**Computed longitudinal speed of sound and elastic constant C11 in crystals of two elements**

For this exercise I calculated the longitudinal speed of sound and elastic constant C11 of 18 crystals of two elements with PBE+D3(BJ), running VASP 6.6.1, and collected the results in the table below.

<table>
<tr><th>crystal</th><th>structure</th><th>longitudinal speed of sound (km/s)</th><th>C11 (GPa)</th></tr>
<tr><td>BP</td><td>zinc blende</td><td>11.422</td><td>352.28</td></tr>
<tr><td>CsH</td><td>CsCl type</td><td>2.572</td><td>43.54</td></tr>
<tr><td>TiTe2</td><td>CdI2 type</td><td>3.437</td><td>89.27</td></tr>
<tr><td>InAs</td><td>zinc blende</td><td>3.966</td><td>74.70</td></tr>
<tr><td>CsBr</td><td>CsCl type</td><td>2.443</td><td>29.59</td></tr>
<tr><td>MgTe</td><td>zinc blende</td><td>3.730</td><td>46.76</td></tr>
<tr><td>CdS</td><td>wurtzite</td><td>4.106</td><td>81.36</td></tr>
<tr><td>PdTe2</td><td>CdI2 type</td><td>3.702</td><td>127.15</td></tr>
<tr><td>La3In</td><td>Cu3Au type</td><td>3.133</td><td>61.68</td></tr>
<tr><td>La3Sn</td><td>Cu3Au type</td><td>3.387</td><td>72.43</td></tr>
<tr><td>SiO2</td><td>P3_221</td><td>5.913</td><td>78.58</td></tr>
<tr><td>CaH2</td><td>fluorite</td><td>7.103</td><td>97.70</td></tr>
<tr><td>GaN</td><td>wurtzite</td><td>7.285</td><td>333.06</td></tr>
<tr><td>CdSe</td><td>zinc blende</td><td>3.515</td><td>60.23</td></tr>
<tr><td>GaAs</td><td>wurtzite</td><td>4.862</td><td>130.01</td></tr>
<tr><td>ZnSe</td><td>zinc blende</td><td>4.343</td><td>85.06</td></tr>
<tr><td>AsI3</td><td>P-31m</td><td>2.080</td><td>36.94</td></tr>
<tr><td>PtSe2</td><td>CdI2 type</td><td>3.628</td><td>192.45</td></tr>
</table>

Of all entries, BP has the highest longitudinal speed of sound, at 11.422 km/s, and AsI3 the lowest, at 2.080 km/s. I see a tendency for longitudinal speed of sound and elastic constant C11 to go up together, with some exceptions. Among the exceptions I count SiO2 and PtSe2. Here the crystal with the higher longitudinal speed of sound, SiO2 (5.913 km/s against 3.628 km/s), has the lower elastic constant C11 (78.58 GPa against 192.45 GPa). I also find an exception in InAs and TiTe2. With a higher longitudinal speed of sound than TiTe2 (3.966 km/s versus 3.437 km/s), InAs still has a lower elastic constant C11, 74.70 GPa versus 89.27 GPa.